# Calculated mean nearest-neighbour distance and Fermi velocity for crystals of two elements

Below are calculated mean nearest-neighbour distance and Fermi velocity for 11 crystals of two elements. Method: PBE+D2, program: Quantum ESPRESSO. Mean atomic mass comes from the formula alone, not from the calculations.

| crystal | structure | mean atomic mass (u) | mean nearest-neighbour distance (Å) | mean Fermi velocity (×10⁵ m/s) |
|---|---|---|---|---|
| CuI | rock salt | 95.2 | 2.82 | 4.0 |
| MoSi2 | fluorite | 50.7 | 2.50 | 4.3 |
| ScAg | CsCl type | 76.4 | 2.98 | 4.3 |
| NbSe2 | CdI2 type | 83.6 | 2.60 | 4.7 |
| ZrTe2 | CdI2 type | 115.5 | 2.90 | 5.0 |
| SbTe | P6_3/mmc | 124.7 | 3.04 | 5.1 |
| MnS | rock salt | 43.5 | 2.50 | 5.8 |
| NbMo | R-3m | 94.4 | 2.72 | 6.0 |
| MoSi2 | P6/mmm | 50.7 | 2.51 | 6.5 |
| AlNi | CsCl type | 42.8 | 2.48 | 7.3 |
| NbMo | Cmmm | 94.4 | 2.77 | 7.5 |

Mean atomic mass and mean nearest-neighbour distance tend to move together here. The crystals with a higher mean atomic mass mostly show a larger mean nearest-neighbour distance. NbMo (R-3m) and ScAg go against this. NbMo (R-3m) has the higher mean atomic mass of the two (94.4 u against 76.4 u), yet its mean nearest-neighbour distance is smaller: 2.72 Å against 2.98 Å. Of all the crystals here, AlNi has the smallest mean nearest-neighbour distance, 2.48 Å, and SbTe the largest, 3.04 Å.